For 18 crystals of space group P4mm, we calculated the elastic constant C44 and transverse speed of sound. The calculations used EAM and were carried out in LAMMPS 22 Jul 2025.

```
crystal     C44 (GPa)  transverse speed of sound (km/s)
CoNi2Cu         109.8                              2.90
Fe2Co3Ni3       107.3                              2.65
Fe7CoNi5Pt       99.0                              2.19
CoNi2Pt          98.2                              2.15
Fe2Co3Pd3        95.4                              2.32
Co2Ni3Cu3        95.4                              2.73
Co3Ni3Pt2        93.9                              2.14
CoNiCuPt         93.2                              2.08
FeNi3Pt4         93.0                              1.88
Co3Pd3Pt2        92.8                              2.16
Co3NiCu5Pt       90.1                              2.37
Co2NiCu4Pt       86.7                              2.23
Co3Cu3Pt2        83.7                              1.98
Co2Cu4PdPt       76.9                              2.04
Co2NiAg          71.4                              2.24
CoCuAg2          63.3                              2.05
TiPdPt2          59.6                              1.75
NiCu2Ag          55.7                              1.79
```

The elastic constant C44 and the transverse speed of sound mostly move together. A higher elastic constant C44 usually comes with a higher transverse speed of sound. CoNi2Pt and Co3NiCu5Pt go against this tendency. CoNi2Pt has the higher elastic constant C44, 98.2 GPa against 90.1 GPa. Yet its transverse speed of sound is lower, 2.15 km/s against 2.37 km/s. The transverse speed of sound spans a range from 1.75 km/s for TiPdPt2 to 2.90 km/s for CoNi2Cu.